For 8 point defects in crystals that contain oxygen, the gap between filled and empty levels, maximum atomic spin moment and maximum shift of a host atom were calculated with PBEsol, using VASP. The results are given in the following table.

<table>
<tr><th>crystal</th><th>crystal structure</th><th>defect</th><th>gap between filled and empty levels (eV)</th><th>max. spin moment of an atom (μB)</th><th>max. shift of a host atom (Å)</th></tr>
<tr><td>ZrMnO3</td><td>R3c</td><td>Zr-on-Mn antisite, cell of 40 atoms</td><td>0.00</td><td>4.26</td><td>0.07</td></tr>
<tr><td>Cr2O3</td><td>R-3c</td><td>Cr vacancy, cell of 39 atoms</td><td>0.12</td><td>2.59</td><td>0.13</td></tr>
<tr><td>CsAlMo2O8</td><td>P-3m1</td><td>Al-on-Mo antisite, cell of 36 atoms</td><td>0.62</td><td>0.80</td><td>0.15</td></tr>
<tr><td>ScAlIn2O6</td><td>R3</td><td>In vacancy (site 2 of 2), cell of 39 atoms</td><td>0.00</td><td>0.36</td><td>0.21</td></tr>
<tr><td>GeSnO4</td><td>Pnc2</td><td>Ge vacancy, cell of 23 atoms</td><td>0.02</td><td>0.47</td><td>0.31</td></tr>
<tr><td>TiSnO4</td><td>Pmn2_1</td><td>Sn vacancy, cell of 23 atoms</td><td>0.00</td><td>0.55</td><td>0.32</td></tr>
<tr><td>MgZnO2</td><td>Cm</td><td>Mg vacancy (site 1 of 3), cell of 35 atoms</td><td>0.00</td><td>0.25</td><td>0.34</td></tr>
<tr><td>ScAsO4</td><td>I4_1/amd</td><td>As vacancy, cell of 35 atoms</td><td>0.84</td><td>0.37</td><td>1.70</td></tr>
</table>

No clear connection between the maximum atomic spin moment and the gap between filled and empty levels is apparent in these data.